Table of volumes per atom for crystals that contain oxygen

Calculations with SevenNet-l3i5+D3(BJ), performed in SevenNet, provide the volumes per atom of the 11 crystals that contain oxygen tabulated below. The column for mean atomic mass requires no calculation, since it is determined by the chemical formula.

\begin{tabular}{lrr}
\hline
crystal & volume per atom (Å³) & mean atomic mass (u) \\
\hline
SnO2 (I-42d) & 22.2 & 50.2 \\
Ta3NbN4O4 (Cm) & 13.7 & 63.0 \\
Sr2HfSnO6 (I4/m) & 13.6 & 56.8 \\
RbK2Ta3B2O12 (Amm2) & 13.4 & 46.0 \\
MgZn3O4 (Pmm2) & 12.1 & 35.6 \\
MgZnO2 (P3m1) & 12.0 & 30.4 \\
SrTiO3 (I4/mcm) & 12.0 & 36.7 \\
YGa2InO6 (R3) & 11.8 & 43.9 \\
HfTiO4 (Cmmm) & 11.5 & 48.4 \\
ZrSiGe2O8 (Cmmm) & 10.0 & 32.7 \\
BeO (wurtzite) & 6.8 & 12.5 \\
\hline
\end{tabular}

The volume per atom ranges from 6.8 Å³ for BeO to 22.2 Å³ for SnO2. As a rule, though not without exceptions, a larger volume per atom is accompanied by a higher mean atomic mass. A counterexample is provided by MgZn3O4 and HfTiO4. The former has the larger volume per atom, 12.1 Å³ as opposed to 11.5 Å³, but the lower mean atomic mass, 35.6 u as opposed to 48.4 u.